### Crystals that contain selenium: minimum optical phonon frequency, density and maximum zone-centre phonon frequency without LO shift

The table below gives minimum optical phonon frequency, density and maximum zone-centre phonon frequency without LO shift for 9 crystals that contain selenium, calculated with r2SCAN using VASP.

| crystal | min. optical phonon at Γ (cm⁻¹) | density (g/cm³) | max. phonon at Γ, no LO shift (cm⁻¹) |
|---|---|---|---|
| Sn4Se3S (Pm-3m) | -103.2 | 5.9 | 92 |
| WSe3 (P6/mmm) | -97.1 | 5.4 | 265 |
| Mg6Te5Se (Cmmm) | -60.6 | 4.7 | 214 |
| Hg4TeSe2S (P3m1) | 15.2 | 7.7 | 241 |
| CdHgTeSe (P3m1) | 21.2 | 6.7 | 172 |
| AlAgSe2 (I-42d) | 27.8 | 4.9 | 361 |
| Mg4CdSe3S2 (I-4m2) | 43.3 | 3.4 | 380 |
| MgCd2Se2S (P-3m1) | 66.3 | 5.7 | 290 |
| Be2TeSe (I-42d) | 116.7 | 4.7 | 568 |

Hg4TeSe2S has the highest density in the table, at 7.7 g/cm³. The lowest density belongs to Mg4CdSe3S2, at 3.4 g/cm³. The density and the maximum zone-centre phonon frequency without LO shift mostly move in opposite directions: a higher density usually comes with a lower maximum zone-centre phonon frequency without LO shift. MgCd2Se2S and Mg6Te5Se go against this tendency. MgCd2Se2S has the higher density of the two (5.7 g/cm³ against 4.7 g/cm³), yet its maximum zone-centre phonon frequency without LO shift (290 cm⁻¹) is higher than that of Mg6Te5Se (214 cm⁻¹).

Negative entries in the phonon frequency table are how we record imaginary frequencies. An imaginary frequency means the structure is not stable in this form.